A look at density and volume per atom in elemental crystals

For 18 elemental crystals, we calculated the density and volume per atom with PBE, using the unnamed plane-wave code, and gathered the results in the table.

| crystal | structure | density (g/cm³) | volume per atom (Å³) |
|---|---|---|---|
| Sr | I4/mmm | 2.71 | 53.8 |
| In | bcc | 6.87 | 27.8 |
| Te | fcc | 7.50 | 28.2 |
| Hg | bcc | 11.44 | 29.1 |
| Ge | Ia-3 | 5.49 | 22.0 |
| Cs | Fm-3m | 1.61 | 137.0 |
| Ge | P4_32_12 | 5.60 | 21.5 |
| Ge | Pnnm | 4.31 | 28.0 |
| H | fcc | 0.56 | 3.0 |
| Hf | Cmce | 12.83 | 23.1 |
| Cs | bcc | 1.89 | 116.9 |
| Se | hcp | 5.87 | 22.4 |
| Pt | bcc | 20.48 | 15.8 |
| Sc | diamond | 2.10 | 35.6 |
| Ir | Pm-3m | 18.80 | 17.0 |
| Au | diamond | 11.19 | 29.2 |
| Sb | Pnma | 6.32 | 32.0 |
| B | I4_132 | 1.43 | 12.6 |

Sorting the crystals by density does not bring any clear order to their volumes per atom. The density of a crystal is its mean atomic mass divided by its volume per atom. For a mass in u and a volume in Å³, multiply by 1.6605 to express this in g/cm³. Pt has the highest density in the table, at 20.48 g/cm³, and H the lowest, at 0.56 g/cm³. Calculated with PBE, crystals usually end up a bit larger than measured, and so a bit less dense.